This data set lists the maximum atomic spin moment and gap between filled and empty levels of 11 point defects in crystals that contain iodine, all calculated with r2SCAN in VASP 6.6.1. Before these calculations, all structures were relaxed with a different method, PBEsol.

| crystal | crystal structure | defect | max. spin moment of an atom (μB) | gap between filled and empty levels (eV) |
|---|---|---|---|---|
| BaI2 | P-62m | 16.7% Te | 0.430 | 0.6 |
| Rb2ICl | P4/mmm | Se-doped, cell of 32 atoms | 0.472 | 1.0 |
| CsRbAg4I6 | Amm2 | 16.7% Te | 0.396 | 0.5 |
| AsI3 | – | Zr-doped, sheet, cell of 32 atoms | 0.556 | 0.3 |
| SrLi4Se2I2 | P4/mmm | I vacancy (8-fold site), cell of 35 atoms | 0.009 | 0.3 |
| NaI | rock salt | Te-doped, cell of 32 atoms | 0.409 | 0.0 |
| PbI2 | – | Bi-doped, sheet, cell of 36 atoms | 0.396 | 0.2 |
| CsI | rock salt | Cs vacancy, cell of 31 atoms | 0.082 | 0.0 |
| Ca2IN | R-3m | Ca vacancy, cell of 27 atoms | 0.416 | 0.4 |
| FePI | Pmn2_1 | P vacancy, cell of 23 atoms | 2.112 | 0.2 |
| RbKIBr | P4/mmm | I vacancy, cell of 31 atoms | 0.010 | 0.5 |

There is no clear connection between the maximum atomic spin moment and the gap between filled and empty levels among these crystals. The maximum atomic spin moment ranges from 0.009 μB for the I vacancy in SrLi4Se2I2 to 2.112 μB for the P vacancy in FePI.